## Worked example: formation energy, volume per atom and minimum direct gap of crystals that contain zinc

Here we look at 16 crystals that contain zinc. Their formation energy, volume per atom and minimum direct gap, given in the table, come from calculations with PBE+D3(BJ) carried out in GPAW. The mean atomic mass is fixed by the formula, so it is not among the calculated results.

```
crystal    structure  mean atomic mass (u)  formation energy (eV/atom)  volume per atom (Å³)  minimum direct gap (eV)
ZnPTe3          C2/m                  95.8                     -0.0102                 27.42                      0.4
Zn2IN           P3m1                  67.9                     -0.0301                 19.53                      0.2
ZnHgPI          P3m1                 106.0                     -0.2489                 27.34                      0.1
ZnCdAsI         P3m1                  94.9                     -0.3159                 29.15                      0.2
Zn2AsBr           P2                  71.4                     -0.3604                 22.57                      0.5
ZnPbSe2          R3m                 107.6                     -0.3680                 28.11                      0.7
ZnCdHgS3        P3m1                  79.1                     -0.5779                 23.37                      0.6
ZnSe        wurtzite                  72.2                     -0.6539                 22.57                      1.4
Zn2SeS           R3m                  60.4                     -0.7598                 20.98                      1.5
Zn2SeS         P-4m2                  60.4                     -0.7627                 20.93                      1.6
K2ZnH2Br2     P4/mmm                  43.6                     -0.8331                 22.77                      2.8
ZnCd2SnO4       Pmm2                  59.1                     -1.1402                 15.61                      1.6
ZnCd2Cl6       P-3m1                  55.9                     -1.1902                 23.59                      3.6
ZnSn2O3         Cmm2                  58.5                     -1.2072                 17.06                      1.3
Zn3In2O6        P3m1                  47.4                     -1.4469                 12.96                      0.6
TiZnCl2O2       Pmm2                  36.0                     -1.9907                 16.67                      2.2
```

The volume per atom is largest for ZnCdAsI, at 29.15 Å³, and smallest for Zn3In2O6, at 12.96 Å³. As a rule, though not without exceptions, a higher mean atomic mass goes together with a larger volume per atom in this table. One exception is Zn2IN compared with K2ZnH2Br2. Its mean atomic mass of 67.9 u exceeds the 43.6 u of K2ZnH2Br2, while its volume per atom of 19.53 Å³ is smaller than the 22.77 Å³ of K2ZnH2Br2. Likewise, Zn2AsBr has a higher mean atomic mass than ZnCd2Cl6 (71.4 u versus 55.9 u), but its volume per atom is smaller, with 22.57 Å³ for Zn2AsBr compared with 23.59 Å³ for ZnCd2Cl6. The 4 crystals that contain oxygen have a mean volume per atom of 15.57 Å³, while the others average 24.03 Å³.